So what's in the table: 11 films with (10-10) faces, with band gap and electron affinity for each, worked out using PBE in CP2K. Before any of this, the crystal structures were relaxed using PBEsol.

| crystal | crystal structure | film | band gap (eV) | electron affinity (eV) |
|---|---|---|---|---|
| Sc2InN3(10-10) | P-3m1 | 11.2 Å | 0.30 | 3.41 |
| Li3P(10-10) | P6_3/mmc | 14.6 Å | 0.35 | 3.65 |
| BaSr2O3(10-10) | P-3m1 | 6.4 Å | 0.47 | 0.80 |
| Ge(10-10) | P6_3/mmc | 13.8 Å, H-capped | 0.49 | 3.21 |
| MgZnO2(10-10) | R-3m | 5.2 Å | 0.62 | 3.48 |
| CuCl(10-10) | wurtzite | 12.9 Å | 1.08 | 4.16 |
| ScAl3In2N6(10-10) | P31m | 14.8 Å | 1.72 | 3.64 |
| ZnS(10-10) | wurtzite | 9.8 Å | 2.36 | 3.59 |
| CsRbCl2(10-10) | P-3m1 | 8.0 Å | 4.53 | 1.71 |
| AlF3(10-10) | R-3c | 4.3 Å | 6.37 | 3.64 |
| LuF3(10-10) | P-3m1 | 6.7 Å | 6.84 | 2.02 |

There's no obvious trend connecting band gap with electron affinity in these data. CuCl(10-10) has the largest electron affinity here, 4.16 eV. At the other end is BaSr2O3(10-10), with 0.80 eV.